This table collects calculated band gaps for 16 crystals that contain zinc, obtained with HSE06@PBE in GPAW. Structure relaxation had been done separately with PBEsol. The mean atomic mass is not a result of the calculations but follows from the formula.

```
crystal             structure  band gap (eV)  mean atomic mass (u)
Zn2InAgTe4              I-42m            1.4                   108
MgZnCd3Te5                 Cm            1.9                   106
Mg2Zn3Te5                Imm2            2.5                    88
ZnCd3Se3S                  Cm            1.5                    84
Zn4TeSe3                 Amm2            1.7                    78
Zn3HgSe2S2               P3m1            1.8                    77
Zn2Al3InSe8                C2            2.7                    68
SrZn2P2                 P-3m1            1.5                    56
Zn2Te3O8                 C2/c            4.8                    49
Zn2CdO3                P6_3mc            1.6                    49
MgZnSi2S6                  P1            3.7                    34
NaZnF3       cubic perovskite            5.7                    29
ZnSO4                   F-43m            6.5                    27
MgZnAl4O8               F-43m            6.4                    23
Mg3ZnSi4N8                 P1            5.2                    23
ZnBe2N2                 P-3m1            4.7                    22
```

ZnSO4 has the largest band gap in the set, 6.5 eV, while Zn2InAgTe4 has the smallest band gap, 1.4 eV. Crystals with a higher mean atomic mass tend to have a smaller band gap. Mg2Zn3Te5 has a higher mean atomic mass than SrZn2P2, 88 u against 56 u. Its band gap is nevertheless larger, 2.5 eV against 1.5 eV. The 3 crystals that contain cadmium have a mean band gap of 1.7 eV. The others have a mean band gap of 3.7 eV.